A comparison of crystals of space group R3 that contain oxygen by band gaps

My calculations with RPBE in GPAW gave the band gaps of the 9 crystals of space group R3 that contain oxygen shown in the table. The crystal structures used here had already been relaxed with PBE. The mean atomic mass in the table is not a result of my calculations. It follows directly from the formula of each crystal.

| crystal | mean atomic mass (u) | band gap (eV) |
|---|---|---|
| ScAlInBiO6 | 49.2 | 3.1 |
| KLiTa2O6 | 50.4 | 2.8 |
| ScAlGaInO6 | 35.2 | 3.1 |
| GaIn2BiO6 | 60.4 | 2.1 |
| HfTiAlCuO6 | 41.3 | 1.1 |
| LaFe2BiO6 | 55.6 | 1.0 |
| LuAlBi2O6 | 71.6 | 3.0 |
| YV3O6 | 33.8 | 0.0 |
| MgSeO | 39.8 | 1.5 |

The mean band gap is 2.8 eV among the 3 crystals that contain indium and 1.6 eV among those that do not. I also checked whether the band gap depends on the mean atomic mass, but the values in the table show no clear link.